Minimum direct gap and electron affinity in films that contain oxygen

This table covers 13 films that contain oxygen. For each, it gives the minimum direct gap and electron affinity. We calculated them with r2SCAN+D3(BJ) in the unnamed code. These calculations start from structures relaxed beforehand with r2SCAN.

```
crystal          crystal structure    film  minimum direct gap (eV)  electron affinity (eV)
CdSnO3(11-20)                  R-3   8.2 Å                    1.710                     5.4
LuGaO3(11-20)                  R3c   8.1 Å                    3.097                     3.6
Sr2GaSbO6(100)                I4/m   8.3 Å                    1.728                     4.5
ZrTiO4(110)                   C2/m   7.4 Å                    3.821                     3.7
La3LuO6(010)                    Cm   7.7 Å                    3.235                     1.0
SrBiIO2(100)                  Cmcm   5.9 Å                    3.144                     3.4
WSnO4(110)                  I4_1md   9.5 Å                    2.247                     4.2
Ga2O3(001)                    C2/m   5.6 Å                    2.059                     5.0
SrBiClO2(100)                 Cmcm  11.4 Å                    2.082                     4.1
KSbO3(10-11)                   R-3  18.2 Å                    3.206                     1.8
Sr2HfSiO6(110)               Fm-3m  10.9 Å                    1.753                     3.5
NbAlO4(010)                   Pbcn   5.6 Å                    4.431                     3.4
Al2Ga2GeO8(001)               C2/m  15.2 Å                    2.159                     4.8
```

The minimum direct gap ranges from 1.710 eV for CdSnO3(11-20) to 4.431 eV for NbAlO4(010). Crystals with a larger electron affinity mostly have a smaller minimum direct gap. WSnO4(110) and Sr2HfSiO6(110) break the pattern. The electron affinity is 4.2 eV for WSnO4(110) and 3.5 eV for Sr2HfSiO6(110). The minimum direct gap is 2.247 eV for WSnO4(110) and 1.753 eV for Sr2HfSiO6(110), so that of WSnO4(110) is larger. This is not the only exception. For ZrTiO4(110) and SrBiIO2(100), the electron affinity is 3.7 eV and 3.4 eV, so ZrTiO4(110) has the larger electron affinity. The minimum direct gap is 3.821 eV for ZrTiO4(110) and 3.144 eV for SrBiIO2(100), so the minimum direct gap of ZrTiO4(110) is larger.